### Numerical experiment: density of states near the Fermi level and distance to the site's neighbours of point defects in crystals that contain aluminium

The following table gives the density of states near the Fermi level and distance to the site's neighbours of 9 point defects in crystals that contain aluminium. The values are results of PBEsol calculations carried out in VASP 6.6.1.

```
crystal	crystal structure	defect	DOS within 0.4 eV of the Fermi level (states/eV per atom)	mean distance to neighbours (Å)
TiTaAlC	P-3m1	Hf-doped, cell of 32 atoms	0.322	2.19
VAlFe2	Heusler	Zn-doped, cell of 32 atoms	0.383	2.49
HfAl2	P6_3/mmc	Ti-doped, cell of 36 atoms	0.371	3.08
Al4Ni3	R-3m	8.33% Au	0.557	2.67
AlIn2SbP2	P3m1	Te-doped, cell of 24 atoms	0.179	2.82
Al2Pt	I4/mmm	Pd-doped, +1% biaxial strain in the (001) plane, cell of 24 atoms	0.402	2.56
Al7Cu	P2/m	Pb-doped, cell of 32 atoms	0.398	2.97
AlIr2Si2	P-3m1	16.7% Cu	0.150	2.61
HfAl3	I4/mmm	Ga-doped, cell of 32 atoms	0.268	2.88
```

No crystal in the table exceeds Ti-doped HfAl2 in distance to the site's neighbours (3.08 Å), and none falls below Hf-doped TiTaAlC (2.19 Å). Between density of states near the Fermi level and distance to the site's neighbours the table reveals no consistent trend.